The table lists 15 crystals of space group Pmn2_1 with their density, formation energy and mean nearest-neighbour distance. We calculated these values with r2SCAN, using VASP 6.6.1. The mean atomic mass is not a computed result. It follows directly from the chemical formula.

```json
[
  {"crystal": "PtRu", "mean atomic mass (u)": 148.07, "density (g/cm³)": 16.98, "formation energy (eV/atom)": 0.05, "mean nearest-neighbour distance (Å)": 2.651},
  {"crystal": "SiCN2", "mean atomic mass (u)": 17.03, "density (g/cm³)": 3.16, "formation energy (eV/atom)": -0.11, "mean nearest-neighbour distance (Å)": 1.538},
  {"crystal": "NiRuGe2", "mean atomic mass (u)": 76.26, "density (g/cm³)": 8.98, "formation energy (eV/atom)": -0.30, "mean nearest-neighbour distance (Å)": 2.405},
  {"crystal": "GaBAsN", "mean atomic mass (u)": 42.37, "density (g/cm³)": 5.56, "formation energy (eV/atom)": -0.34, "mean nearest-neighbour distance (Å)": 1.796},
  {"crystal": "B2PN", "mean atomic mass (u)": 16.65, "density (g/cm³)": 3.20, "formation energy (eV/atom)": -0.39, "mean nearest-neighbour distance (Å)": 1.682},
  {"crystal": "NiRuSiGe", "mean atomic mass (u)": 65.12, "density (g/cm³)": 8.06, "formation energy (eV/atom)": -0.44, "mean nearest-neighbour distance (Å)": 2.362},
  {"crystal": "MnCu2GeS4", "mean atomic mass (u)": 47.86, "density (g/cm³)": 4.18, "formation energy (eV/atom)": -0.61, "mean nearest-neighbour distance (Å)": 2.274},
  {"crystal": "Al2AsP", "mean atomic mass (u)": 39.96, "density (g/cm³)": 3.07, "formation energy (eV/atom)": -0.69, "mean nearest-neighbour distance (Å)": 2.391},
  {"crystal": "ScTaRu2Si2", "mean atomic mass (u)": 80.70, "density (g/cm³)": 8.81, "formation energy (eV/atom)": -0.81, "mean nearest-neighbour distance (Å)": 2.524},
  {"crystal": "CdBi2O6", "mean atomic mass (u)": 69.60, "density (g/cm³)": 8.10, "formation energy (eV/atom)": -0.92, "mean nearest-neighbour distance (Å)": 2.119},
  {"crystal": "NbBrN", "mean atomic mass (u)": 62.27, "density (g/cm³)": 4.55, "formation energy (eV/atom)": -1.04, "mean nearest-neighbour distance (Å)": 2.134},
  {"crystal": "HfTaN", "mean atomic mass (u)": 124.48, "density (g/cm³)": 14.63, "formation energy (eV/atom)": -1.23, "mean nearest-neighbour distance (Å)": 2.181},
  {"crystal": "NbNF", "mean atomic mass (u)": 41.97, "density (g/cm³)": 5.46, "formation energy (eV/atom)": -1.90, "mean nearest-neighbour distance (Å)": 1.982},
  {"crystal": "VWO5", "mean atomic mass (u)": 44.97, "density (g/cm³)": 5.79, "formation energy (eV/atom)": -2.40, "mean nearest-neighbour distance (Å)": 1.785},
  {"crystal": "CsK3P2O6F2", "mean atomic mass (u)": 31.87, "density (g/cm³)": 2.99, "formation energy (eV/atom)": -2.62, "mean nearest-neighbour distance (Å)": 1.903}
]
```

A higher mean atomic mass usually goes with a larger mean nearest-neighbour distance in this set. CdBi2O6 and Al2AsP form an exception. CdBi2O6 leads in mean atomic mass, with 69.60 u against 39.96 u. Its mean nearest-neighbour distance is smaller nonetheless, with 2.119 Å against 2.391 Å. PtRu has the largest mean nearest-neighbour distance in the table, at 2.651 Å. SiCN2 has the smallest, at 1.538 Å.